## Shear modulus, Poisson's ratio and mean nearest-neighbour distance of crystals of space group Cm

For 8 crystals of space group Cm, we collect here the shear modulus, Poisson's ratio and mean nearest-neighbour distance as obtained from PET-OMat-S+D3(BJ) calculations carried out in UPET.

```
crystal      shear modulus (GPa)  Poisson's ratio  mean nearest-neighbour distance (Å)
Y2VAlO7                       40             0.35                               1.8378
AlGa3InAsP4                   43             0.26                               2.3846
GaIn5Te2Se4                   15             0.26                               2.6667
In3Se2S                       16             0.26                               2.6002
GaIn7S8                       17             0.26                               2.4974
Mo2TeSeS2                     39             0.23                               2.4748
NaLiAlCoO4                    97             0.22                               1.9694
WMo2Te3Se3                    36             0.22                               2.5952
```

In terms of mean nearest-neighbour distance, the table spans from Y2VAlO7, at 1.8378 Å, up to GaIn5Te2Se4, at 2.6667 Å. Crystals with a larger mean nearest-neighbour distance tend to have a lower shear modulus. An example of an exception is provided by AlGa3InAsP4 and Y2VAlO7. The mean nearest-neighbour distance is larger for AlGa3InAsP4 (2.3846 Å) than for Y2VAlO7 (1.8378 Å), but the shear modulus is higher for AlGa3InAsP4, at 43 GPa against 40 GPa.